**Bulk modulus, Young's modulus and Poisson's ratio for a set of crystals that contain iodine**

For 11 crystals that contain iodine, the bulk modulus, Young's modulus and Poisson's ratio were calculated with LDA, using CP2K, and are collected in the table below. Some of these crystals exist only on paper, and calculations like these do not show which of them can be made.

```
crystal            bulk modulus (GPa)  Young's modulus (GPa)  Poisson's ratio
LaAsI6 (R3)                     12.92                  15.76            0.297
YBiI6 (R3)                      12.93                  19.15            0.253
CuI2 (P4_2/nmc)                 22.98                  19.29            0.360
Bi2PICl2 (Pmn2_1)               23.87                  25.59            0.321
VI2 (CdI2 type)                 24.31                  35.46            0.257
LaYGeI2 (R3m)                   27.50                  40.63            0.254
AsTeI (P3m1)                    28.99                  44.30            0.245
PTeI (P3m1)                     31.99                  50.00            0.239
LaYI2O2 (Imma)                  36.30                  59.81            0.225
Ca3AsI3 (Pm-3m)                 37.16                  57.78            0.241
LaSc2S4I (P4/mmm)               59.28                  41.04            0.385
```

The Poisson's ratio ranges from 0.225 for LaYI2O2 to 0.385 for LaSc2S4I. On the whole, the Young's modulus and the Poisson's ratio move in opposite directions: where the Young's modulus is higher, the Poisson's ratio is mostly lower. Compare LaSc2S4I with YBiI6: the Young's modulus is higher for LaSc2S4I (41.04 GPa) than for YBiI6 (19.15 GPa), while the Poisson's ratio of LaSc2S4I (0.385) is higher than that of YBiI6 (0.253). This is an exception to the tendency. A mean Poisson's ratio of 0.244 is found for the 3 crystals that contain yttrium, against 0.293 for the remaining ones.